## Calculated density and volume per atom for crystals that contain silicon

This table holds density and volume per atom of 10 crystals that contain silicon, each computed with MACE-MPA-0 using MACE.

```
crystal	density (g/cm³)	volume per atom (Å³)
TiSiGe2 (P-4m2)	3.8	24.026
ZrSi2N4 (Pm)	3.9	12.408
TiSiO4 (Pmmm)	4.1	9.389
SiGe2 (Pmn2_1)	4.3	22.226
SiGe5Sn2 (P3m1)	5.1	25.727
Cu4SiGeTe6 (Cm)	5.7	27.288
HfSi2 (fluorite)	6.4	20.254
Hf4TiSi2SnO16 (P-4m2)	6.9	11.997
Co2NiPtSi2Ge2 (P4mm)	9.1	13.074
W3Si4Ge2 (Fmm2)	10.6	14.065
```

In this set, the volume per atom does not follow the density in any clear way. To get density, divide the mean atomic mass (u) by the volume per atom (Å³) and multiply by 1.6605 for g/cm³. Of all entries, W3Si4Ge2 has the highest density at 10.6 g/cm³, while TiSiGe2 has the lowest at 3.8 g/cm³.